Below you'll find 7 films with (11-20) faces that contain fluorine with their minimum direct gap, ionisation energy and surface energy. These are calculated values. The method was PBE, run in the unnamed plane-wave code.

| crystal | crystal structure | film | minimum direct gap (eV) | ionisation energy (eV) | surface energy (J/m²) |
|---|---|---|---|---|---|
| Li2ClF(11-20) | P3m1 | 14.2 Å | 5.45 | 7.36 | -0.070 |
| NaHClF(11-20) | R3m | 8.1 Å | 4.93 | 7.23 | 0.099 |
| RbTlSnF6(11-20) | P3m1 | 12.4 Å | 4.89 | 7.81 | 0.178 |
| CaClF(11-20) | P6_3/mmc | 5.9 Å | 4.83 | 6.71 | 0.502 |
| KCaCO3F(11-20) | P-6m2 | 7.7 Å | 3.80 | 5.67 | 0.431 |
| CaIF(11-20) | P6_3/mmc | 8.3 Å | 3.61 | 5.80 | 0.128 |
| LuYSe2F2(11-20) | R-3m | 6.1 Å | 1.96 | 4.85 | 0.717 |

Crystals with a higher ionisation energy mostly have a larger minimum direct gap as well. It is a tendency, not a strict rule. RbTlSnF6(11-20) is one case that doesn't fit. Its ionisation energy of 7.81 eV is higher than the 7.36 eV of Li2ClF(11-20). Its minimum direct gap of 4.89 eV is smaller than the 5.45 eV of Li2ClF(11-20). The largest minimum direct gap belongs to Li2ClF(11-20), with 5.45 eV. The smallest belongs to LuYSe2F2(11-20), with 1.96 eV.